**Substitution energy, maximum atomic spin moment and gap between filled and empty levels across point defects in crystals that contain oxygen**

We calculated substitution energy, maximum atomic spin moment and gap between filled and empty levels for 9 point defects in crystals that contain oxygen with PBEsol, using VASP 6.6.1. The table gives the results.

```
crystal	crystal structure	defect	substitution energy (eV)	max. spin moment of an atom (μB)	gap between filled and empty levels (eV)
TiSiO4	F-43m	V-doped, cell of 24 atoms	1.935	0.708	0.000
ZnCdSiGeO6	R3	Cu-doped, cell of 40 atoms	1.804	0.606	0.000
MgZnO2	Cm	Cu-doped, −1.5% biaxial strain in the (10-10) plane, cell of 36 atoms	2.620	0.560	0.000
Ba2ZnGe2O7	P-42_1m	Ga-doped, cell of 24 atoms	2.140	0.156	0.000
SiO2	P1	B-doped, cell of 24 atoms	4.309	0.190	0.028
LaSc2RuO6	R3	Al-doped, cell of 40 atoms	-5.971	0.777	0.056
Mg5ZnO6	Cmmm	Cu-doped, cell of 48 atoms	5.095	0.592	0.201
Si2N2O	Cmc2_1	Mn-doped, cell of 40 atoms	4.519	2.545	0.357
LuScSi2O7	C2	N-doped, cell of 33 atoms	5.163	0.491	0.687
```

Where the gap between filled and empty levels is larger, the substitution energy is mostly higher as well. Al-doped LaSc2RuO6 departs from this. Its gap between filled and empty levels is larger than that of Cu-doped MgZnO2 (0.056 eV against 0.000 eV), yet its substitution energy is lower (-5.971 eV against 2.620 eV).